# Crystals of space group I4/mmm: maximum atomic spin moments

The table below lists the maximum atomic spin moments of 7 crystals of space group I4/mmm, calculated with HSE06 in the unnamed code. All structures had first been relaxed with a separate method, PBE. The formula alone determines the mean atomic mass, so that column is not a result of the calculations.

| crystal | mean atomic mass (u) | max. spin moment of an atom (μB) |
|---|---|---|
| Ba3V2O7 | 52.16 | 0.81 |
| Nd2NiO4 | 58.74 | 2.89 |
| Nb4VN5 | 49.26 | 1.56 |
| La2NiS4 | 66.39 | 0.62 |
| Nd2PdO4 | 65.56 | 2.85 |
| Ba2MnMoO6 | 52.15 | 4.20 |
| BaMnBiAs | 119.04 | 4.23 |

Among these crystals, La2NiS4 has the smallest maximum atomic spin moment (0.62 μB) and BaMnBiAs the largest (4.23 μB). In this table, maximum atomic spin moment and mean atomic mass show no clear relation.